## Calculated maximum shift of a host atom, outward shift of the neighbours and defect formation energy of point defects in crystals that contain nitrogen

The maximum shift of a host atom, outward shift of the neighbours and defect formation energy in this table were calculated for 11 point defects in crystals that contain nitrogen with PBE. The calculations were run in the unnamed plane-wave code.

| crystal | crystal structure | defect | max. shift of a host atom (Å) | mean outward shift of neighbours (Å) | defect formation energy (eV) |
|---|---|---|---|---|---|
| Nb3CN2 | Amm2 | N-on-C antisite, cell of 30 atoms | 0.01 | 0.002 | -1.926 |
| ZrTi2N3 | I4/mmm | N vacancy (next to 2 Ti and 4 Zr), cell of 29 atoms | 0.07 | 0.036 | 2.756 |
| Sc2InN3 | Immm | Sc-on-In antisite, cell of 30 atoms | 0.08 | -0.062 | -4.677 |
| TaW2Mo2N5 | P-6m2 | Ta vacancy, cell of 39 atoms | 0.12 | 0.057 | 1.242 |
| Si3Ge3N8 | Imm2 | N vacancy (site 4 of 4), cell of 27 atoms | 0.13 | 0.030 | 3.876 |
| GaInAsN | R3m | As-on-In antisite, cell of 28 atoms | 0.15 | 0.018 | 2.051 |
| Sc2AlInN4 | Cm | Sc vacancy (site 2 of 2), cell of 31 atoms | 0.16 | 0.127 | 8.782 |
| Sc5PN4 | R-3m | Sc vacancy (site 3 of 3), cell of 29 atoms | 0.17 | 0.162 | 6.195 |
| Y2AlGa2InN6 | P1 | N vacancy (site 4 of 6), cell of 35 atoms | 0.20 | -0.067 | 2.734 |
| Al2InN3 | Cmc2_1 | N vacancy (3-fold site), cell of 47 atoms | 0.21 | 0.105 | 4.219 |
| AlIn2N3 | P3m1 | N vacancy (site 2 of 6), cell of 47 atoms | 0.29 | 0.068 | 2.970 |

In general, the outward shift of the neighbours tends to be larger where the defect formation energy is higher, though not in every case. Not every pair follows the pattern. For the N vacancy in Si3Ge3N8 and the Ta vacancy in TaW2Mo2N5, the defect formation energies are 3.876 eV and 1.242 eV, so the N vacancy in Si3Ge3N8 has the higher defect formation energy, yet the outward shifts of the neighbours are 0.030 Å and 0.057 Å, and the outward shift of the neighbours of the N vacancy in Si3Ge3N8 is the smaller one. The N vacancy in Y2AlGa2InN6 and the N-on-C antisite in Nb3CN2 form a further exception. The defect formation energy of the N vacancy in Y2AlGa2InN6 is higher (2.734 eV versus -1.926 eV), while its outward shift of the neighbours (-0.067 Å) is smaller than that of the N-on-C antisite in Nb3CN2 (0.002 Å). Each defect is taken as neutral, and its energy is computed for atoms exchanged with the pure elements.